## Band gap and ionisation energy of films that contain gallium from calculation

The following table reports calculated band gap and ionisation energy for 13 films that contain gallium, obtained with r2SCAN in GPAW. Prior to these calculations, the crystal structures were relaxed with PBE.

| crystal | crystal structure | film | band gap (eV) | ionisation energy (eV) |
|---|---|---|---|---|
| GaIn2As2P(11-20) | P3m1 | 6.3 Å | 0.817 | 5.32 |
| Ga2BAs3(100) | Imm2 | 7.6 Å | 0.837 | 5.19 |
| Al4GaP5(100) | I-4 | 8.7 Å | 0.938 | 5.79 |
| AlGaInAs3(010) | – | 10 Å, As at the surface | 1.093 | 5.24 |
| GaAlAs2(11-20) | R3m | 10.2 Å | 1.137 | 5.42 |
| AlGa5As6(010) | Cm | 12.2 Å | 1.280 | 5.30 |
| Al4GaAs5(100) | Imm2 | 8.1 Å | 1.522 | 5.58 |
| Al3Ga2As3P2(100) | Imm2 | 8.0 Å | 1.543 | 5.65 |
| GaP(10-10) | wurtzite | 6.7 Å | 1.831 | 5.60 |
| AlGa2N3(010) | Imm2 | 19.1 Å | 2.515 | 6.12 |
| AlGaAsN(11-20) | P3m1 | 3.6 Å | 2.618 | 5.74 |
| GaAlN2(11-20) | P3m1 | 9.5 Å | 2.740 | 6.07 |
| AlGaO3(0001) | – | 9 Å, Ga at the surface | 4.159 | 6.88 |

Among the crystals considered, AlGaO3(0001) has the largest band gap (4.159 eV), whereas GaIn2As2P(11-20) has the smallest band gap (0.817 eV). The band gap and the ionisation energy are positively correlated: where the band gap is larger, the ionisation energy is usually higher too. This trend is not without exceptions. Al4GaAs5(100) has a larger band gap than Al4GaP5(100) (1.522 eV against 0.938 eV), yet its ionisation energy is lower (5.58 eV against 5.79 eV). The mean band gap is 2.624 eV among the 3 crystals that contain nitrogen and 1.516 eV among the remaining ones.